## Films that contain titanium compared by surface energy and mean nearest-neighbour distance

For 7 films that contain titanium we calculated the surface energy and mean nearest-neighbour distance with PET-MAD-S 1.6, using UPET 0.3.1. The results are collected in the table below.

```
crystal	crystal structure	film	surface energy (J/m²)	mean nearest-neighbour distance (Å)
TiGa(101)	P4/mmm	9.1 Å	1.8	2.77
TiVSi4(110)	F222	6.1 Å	2.7	2.45
Zr3TiN2(010)	Amm2	11.5 Å	2.3	2.17
Hf2TiN3(001)	Immm	9.4 Å	3.0	2.14
Hf4TiC5(100)	C2/m	4.6 Å	4.4	2.11
HfTiN2(11-20)	P-6m2	7.5 Å	2.8	2.08
ZrTiO4(100)	I-4m2	7.8 Å	0.8	1.91
```

Comparing the surface energy column with the mean nearest-neighbour distance column, we find no clear pattern between the two.